For 11 films with (11-20) faces that contain phosphorus we calculated the minimum direct gap and ionisation energy with WC, using GPAW 26.7.0. The results are collected in the table below. The structures were not relaxed in this step but had already been optimised with PBE.

```json
[
  {"crystal": "GaP(11-20)", "crystal structure": "wurtzite", "film": "3.9 Å", "minimum direct gap (eV)": 2.09, "ionisation energy (eV)": 5.72},
  {"crystal": "AlGaInP3(11-20)", "crystal structure": "P3m1", "film": "4.0 Å", "minimum direct gap (eV)": 2.01, "ionisation energy (eV)": 5.75},
  {"crystal": "In2AsP(11-20)", "crystal structure": "P3m1", "film": "4.3 Å", "minimum direct gap (eV)": 1.93, "ionisation energy (eV)": 5.39},
  {"crystal": "Ga2AsP(11-20)", "crystal structure": "R3m", "film": "4.0 Å", "minimum direct gap (eV)": 1.87, "ionisation energy (eV)": 5.46},
  {"crystal": "In2PN(11-20)", "crystal structure": "P3m1", "film": "3.9 Å", "minimum direct gap (eV)": 1.77, "ionisation energy (eV)": 5.28},
  {"crystal": "GaIn2SbP2(11-20)", "crystal structure": "P3m1", "film": "4.3 Å", "minimum direct gap (eV)": 1.68, "ionisation energy (eV)": 5.29},
  {"crystal": "AlBPN(11-20)", "crystal structure": "P3m1", "film": "9.5 Å", "minimum direct gap (eV)": 1.59, "ionisation energy (eV)": 5.08},
  {"crystal": "AlGaSbP(11-20)", "crystal structure": "R3m", "film": "8.3 Å", "minimum direct gap (eV)": 1.07, "ionisation energy (eV)": 5.05},
  {"crystal": "B2PN(11-20)", "crystal structure": "R3m", "film": "8.7 Å", "minimum direct gap (eV)": 0.94, "ionisation energy (eV)": 4.87},
  {"crystal": "AlGaPN(11-20)", "crystal structure": "R3m", "film": "5.3 Å", "minimum direct gap (eV)": 0.80, "ionisation energy (eV)": 5.30},
  {"crystal": "Ga3SbAsP(11-20)", "crystal structure": "P3m1", "film": "6.2 Å", "minimum direct gap (eV)": 0.44, "ionisation energy (eV)": 5.04}
]
```

Broadly speaking, the minimum direct gap follows the ionisation energy: where one is higher, the other is usually larger. This tendency is not without exceptions. AlGaPN(11-20) has a higher ionisation energy than AlBPN(11-20) (5.30 eV against 5.08 eV), yet its minimum direct gap is smaller (0.80 eV against 1.59 eV). The highest ionisation energy in the table is that of AlGaInP3(11-20) (5.75 eV), and the lowest is that of B2PN(11-20) (4.87 eV). The 4 crystals that contain nitrogen have a mean ionisation energy of 5.13 eV, compared with 5.39 eV for the remainder.